Density and volume per atom across crystals of space group P2_1

Unnamed-code calculations with PBEsol give the density and volume per atom of the 9 crystals of space group P2_1 listed here.

```
crystal   density (g/cm³)  volume per atom (Å³)
NiRuGe2              9.56                13.245
NbMnSn2              8.58                18.647
NbMnGe2              8.11                15.005
AlCo2Si              6.44                11.146
NbMnSi2              6.22                13.610
YNbO4                5.78                11.771
ScNbO4               5.19                10.761
Si3GeC2              3.83                13.070
ZnH4SeN2             3.33                10.981
```

The density ranges from 3.33 g/cm³ for ZnH4SeN2 to 9.56 g/cm³ for NiRuGe2. Density and volume per atom tend to increase together across the table. An exception is NiRuGe2: its density is higher than that of NbMnGe2 (9.56 g/cm³ against 8.11 g/cm³), yet its volume per atom is smaller (13.245 Å³ against 15.005 Å³). Density equals mean atomic mass divided by volume per atom. For u and Å³, the factor 1.6605 converts the result to g/cm³. Down the group, the density rises at each step: NbMnSi2 6.22 g/cm³, NbMnGe2 8.11 g/cm³, NbMnSn2 8.58 g/cm³. The 3 crystals that contain manganese have a mean density of 7.64 g/cm³, against 5.69 g/cm³ for the rest.